## Mean nearest-neighbour distance and surface energy of films with (0001) faces

This table gathers calculated values of mean nearest-neighbour distance and surface energy for 14 films with (0001) faces. The calculations used MACE-MPA-0 and were run in MACE 0.3.16.

```
crystal         crystal structure    film  mean nearest-neighbour distance (Å)  surface energy (J/m²)
Na3P(0001)               P6_3/mmc   4.4 Å                                3.004                  0.341
CaMg2Bi2(0001)              P-3m1   7.6 Å                                2.917                  0.466
W4Mo(0001)                   R-3m  13.6 Å                                2.680                  3.925
Ir3W(0001)               P6_3/mmc   6.6 Å                                2.671                  2.589
Lu2S3(0001)                  R-3c   9.0 Å                                2.624                  0.315
Li2AuP(0001)             P6_3/mmc  11.6 Å                                2.529                  0.445
Ta2Co9W(0001)                R-3m  12.3 Å                                2.503                  2.557
AlGa8Ni6(0001)                R-3   9.7 Å                                2.462                  1.317
Pt2Si3(0001)             P6_3/mmc   6.0 Å                                2.428                  1.377
In2O3(0001)                  R-3c   4.8 Å                                2.055                  1.148
LiTaO3(0001)                  R-3  19.3 Å                                1.957                  0.289
InCu3O2(0001)                R-3m  13.0 Å                                1.943                  0.061
Cr2CN(0001)                 P-3m1   8.1 Å                                1.897                  1.276
AlGaO3(0001)                  R-3   8.9 Å                                1.870                  1.004
```

- In this set, the mean nearest-neighbour distance spans 1.870 Å (AlGaO3(0001)) to 3.004 Å (Na3P(0001)).
- We find no clear connection between the mean nearest-neighbour distance and the surface energy in this set.
- Li2AuP(0001) and Ta2Co9W(0001) are close in mean nearest-neighbour distance (2.529 Å, 2.503 Å) yet far apart in surface energy (0.445 J/m², 2.557 J/m²).